This entry collects volume per atom and density of states near the Fermi level of 11 crystals that contain nitrogen. We calculated everything with PBEsol, using Quantum ESPRESSO.

```
crystal,volume per atom (Å³),DOS within 0.2 eV of the Fermi level (states/eV per atom)
CrMoN2 (P6_3/mmc),8.820,0.60
TiAlN2 (R-3m),8.850,0.32
TiCrCN (P4/mmm),9.095,0.62
HfTi2MoN4 (P4/mmm),10.065,0.49
ZrMo3N4 (P-3m1),10.261,0.38
Zr2Ti2C3N (R-3m),11.160,0.25
ZrHf2WN4 (P-3m1),11.368,0.44
Hf5CN4 (R-3m),11.557,0.30
Zr3HfCN3 (Pm-3m),11.906,0.28
GaAsN2 (P-4m2),12.934,0.23
In4Sb3N (P3m1),29.348,0.22
```

On the whole, crystals with a larger volume per atom have a lower density of states near the Fermi level, though not every pair follows this. HfTi2MoN4 and TiAlN2 don't fit this. The volume per atom of HfTi2MoN4 is larger (10.065 Å³ vs. 8.850 Å³), but its density of states near the Fermi level of 0.49 states/eV per atom is higher than the 0.32 states/eV per atom of TiAlN2. Likewise for Hf5CN4 and Zr2Ti2C3N: with 11.557 Å³ against 11.160 Å³, Hf5CN4 has the larger volume per atom, yet Hf5CN4 is the one whose density of states near the Fermi level is higher (0.30 states/eV per atom vs. 0.25 states/eV per atom). The 3 crystals that contain molybdenum have a mean density of states near the Fermi level of 0.49 states/eV per atom. For the others the mean is 0.33 states/eV per atom.